Using PySCF at the LDA level, we have calculated the density of states near the Fermi level and work function of 15 films that contain silicon. The results are collected in the table below. All structures had been optimised with PBEsol before the present calculations.

| crystal | crystal structure | film | DOS within 0.2 eV of the Fermi level (states/eV per atom) | work function (eV) |
|---|---|---|---|---|
| La2HgSi2Pb(010) | Imm2 | 6.8 Å | 0.63 | 3.39 |
| SmRuSi(100) | P4/nmm | 4.2 Å | 2.24 | 3.53 |
| BaSi2(11-20) | P-3m1 | 4.0 Å | 0.44 | 3.55 |
| LaIrSi3(100) | I4mm | 6.4 Å | 0.39 | 4.39 |
| Ta3Si2Ge2Sn2(001) | – | 13 Å, Sn at the surface | 0.62 | 4.43 |
| TaSi2(11-20) | P6_222 | 8.7 Å | 0.33 | 4.52 |
| TaWSi4(110) | – | 9 Å, Ta at the surface | 0.64 | 4.58 |
| SiSn3(110) | I-42d | 11.2 Å | 0.37 | 4.60 |
| Ta3Si4Ge2(001) | – | 13 Å, Si at the surface | 0.59 | 4.64 |
| SiGe2Pb(11-20) | R3m | 10.4 Å | 0.27 | 4.67 |
| WSi2(001) | I4/mmm | 11.7 Å | 0.53 | 4.70 |
| W2MoSi6(001) | Fmmm | 13.6 Å | 0.41 | 4.76 |
| Re2Si(101) | I4/mmm | 11.1 Å | 0.70 | 4.92 |
| IrSi(100) | Pnma | 5.5 Å | 0.88 | 4.97 |
| PdPtSi(010) | Amm2 | 9.3 Å | 0.28 | 5.10 |

The work function and the density of states near the Fermi level do not appear to be related in any systematic way here. Comparing SmRuSi(100) with BaSi2(11-20), the work function is almost unchanged (3.53 eV and 3.55 eV), yet the density of states near the Fermi level separates them clearly, with 2.24 states/eV per atom and 0.44 states/eV per atom. Values of the density of states near the Fermi level range from 0.27 states/eV per atom for SiGe2Pb(11-20) to 2.24 states/eV per atom for SmRuSi(100).